Computed density of states near the Fermi level and maximum atomic spin moment of point defects in crystals that contain cobalt

PBEsol calculations in GPAW supplied the density of states near the Fermi level and maximum atomic spin moment of the 20 point defects in crystals that contain cobalt in the following table.

```
crystal    crystal structure                                          defect  DOS within 0.4 eV of the Fermi level (states/eV per atom)  max. spin moment of an atom (μB)
AlCo                    R-3m                      Ru-doped, cell of 32 atoms                                                        0.9                              0.64
Fe2CoNi                 Pmmm                                          25% Ru                                                        1.3                              2.12
Zn2Co3                  P3m1                                        16.7% Al                                                        0.8                              1.68
Co3Ni3Sb2               P4mm                                        16.7% Cu                                                        0.9                              0.65
GaCo               CsCl type                      Sn-doped, cell of 32 atoms                                                        0.6                              0.21
Co3Ru               P6_3/mmc                      Pd-doped, cell of 24 atoms                                                        1.4                              1.20
MnCo2Si              Heusler                      Ge-doped, cell of 32 atoms                                                        0.4                              2.87
TiTaCoRu                P4mm                                        12.5% Ni                                                        0.8                              0.93
Mn2Co21B6              Fm-3m                      Pd-doped, cell of 29 atoms                                                        1.1                              2.36
Al2CoIr               P4/mmm                                        6.25% Ga                                                        0.3                              0.26
Fe2CoNiB4                 Pm                                          25% Ga                                                        0.5                              0.00
LaCo2P2               I4/mmm                                          25% Ni                                                        0.8                              0.55
GaCo3               P6_3/mmc                      Ge-doped, cell of 24 atoms                                                        1.4                              1.30
FeCo               CsCl type             Fe-on-Co antisite, cell of 32 atoms                                                        0.7                              2.72
TaCo4W                 P-6m2                                        12.5% Fe                                                        1.4                              1.13
Fe6Co5Ni                Pmmm                                        8.33% Cu                                                        0.8                              2.73
CoRuSi                 P-62m                      Ni-doped, cell of 27 atoms                                                        1.1                              1.35
Co2Pd              CdI2 type  25% Ga, −1% biaxial strain in the (0001) plane                                                        0.9                              1.79
Co                       hcp                                        2.78% Pt                                                        1.0                              1.68
CsCoCl3             P6_3/mmc                                          25% Cu                                                        0.7                              2.47
```

Ordering the crystals by maximum atomic spin moment does not bring the density of states near the Fermi level into any recognisable order. No crystal in the table exceeds Ge-doped MnCo2Si in maximum atomic spin moment (2.87 μB), and none falls below Fe2CoNiB4 with 25% Ga (0.00 μB).